The table below lists the electron affinity and ionisation energy of 7 single layers, calculated with HSE06 in VASP. The geometries were not optimized with the present method. They had been relaxed with PBE+D3(BJ) in advance.

| crystal | electron affinity (eV) | ionisation energy (eV) |
|---|---|---|
| CdF2 | 4.478 | 10.373 |
| Bi2Te3 | 4.229 | 5.742 |
| InS | 4.172 | 6.948 |
| CdCl2 | 3.561 | 8.947 |
| InTe | 3.534 | 5.881 |
| CdBr2 | 3.521 | 8.045 |
| LiCuBr2 | 2.582 | 6.715 |

Within this set, the ionisation energy shows no evident dependence on the electron affinity. A comparison of group means shows that the 3 crystals that contain cadmium average 9.122 eV in ionisation energy, and the others 6.322 eV. Although the electron affinity of InTe (3.534 eV) is close to that of CdBr2 (3.521 eV), the two differ clearly in ionisation energy, with 5.881 eV against 8.045 eV.